The mean nearest-neighbour distance and maximum atomic spin moment of 8 crystals that contain selenium were obtained from PBE calculations performed with GPAW and are collected in the table.

| crystal | structure | mean nearest-neighbour distance (Å) | max. spin moment of an atom (μB) |
|---|---|---|---|
| AlMo4Se8 | F-43m | 2.4541 | 0.2 |
| MnCdSe2 | R3m | 2.5777 | 4.2 |
| Li2VSe2 | P-4m2 | 2.5635 | 2.4 |
| YFeNi4Se8 | F-43m | 2.4704 | 2.9 |
| Fe5CuSe6 | R-3 | 2.4691 | 2.6 |
| Mn4TeSe3 | Pmm2 | 2.6740 | 3.9 |
| MnSe | rock salt | 2.6966 | 4.1 |
| Mn2TeSe | P4/mmm | 2.7841 | 4.1 |

Of all entries, Mn2TeSe has the largest mean nearest-neighbour distance and AlMo4Se8 the smallest, with 2.7841 Å and 2.4541 Å respectively. Where the mean nearest-neighbour distance is larger, the maximum atomic spin moment is mostly larger too. A departure from this tendency is seen for MnSe and MnCdSe2. Although the mean nearest-neighbour distance of MnSe (2.6966 Å) is larger than that of MnCdSe2 (2.5777 Å), its maximum atomic spin moment is smaller, at 4.1 μB against 4.2 μB.